The table lists the distance to the site's neighbours and substitution energy of 14 point defects in crystals that contain gallium, calculated with PET-OMat-S in UPET 0.3.1.

| crystal | crystal structure | defect | mean distance to neighbours (Å) | substitution energy (eV) |
|---|---|---|---|---|
| Al2GaSb3 | P3m1 | P-doped, cell of 24 atoms | 2.4739 | −0.28 |
| Ga2Pt | antifluorite | Si-doped, cell of 24 atoms | 2.4828 | 0.11 |
| GaCuSe2 | I-42d | Ag-doped, cell of 32 atoms | 2.6036 | 0.23 |
| GaIn2P3 | I-4m2 | Ge-doped, −1% biaxial strain in the (001) plane, cell of 30 atoms | 2.3865 | 1.05 |
| YGa5Co | P4/mmm | Ca-doped, cell of 28 atoms | 2.9928 | 0.99 |
| GaAlP2 | R3m | Cd-doped, cell of 28 atoms | 2.5673 | 1.06 |
| Ga3InP4 | Amm2 | Cd-doped, cell of 32 atoms | 2.5126 | 0.70 |
| Al2GaSb2As | Imm2 | Sn-doped, cell of 30 atoms | 2.8008 | 0.71 |
| GaInO3 | P6_3/mmc | Ge-doped, cell of 30 atoms | 1.8988 | 1.35 |
| Ga2InN3 | Cmc2_1 | Al-doped, cell of 24 atoms | 1.9462 | −2.81 |
| Ga6In2Sb3As5 | P3m1 | P-doped, cell of 48 atoms | 2.4716 | 0.03 |
| Ga2AgSbS5 | – | Ru-doped, sheet, cell of 36 atoms | 2.4234 | −0.48 |
| Al3GaO6 | R3 | Pb-doped, cell of 40 atoms | 2.2681 | 8.03 |
| ScGa2InO6 | P-3m1 | Ge-doped, cell of 30 atoms | 1.8882 | 1.37 |

The data give no indication of a systematic dependence of the substitution energy on the distance to the site's neighbours. Averaged over the 3 crystals that contain oxygen, the substitution energy is 3.58 eV, while the other crystals give a mean of 0.12 eV.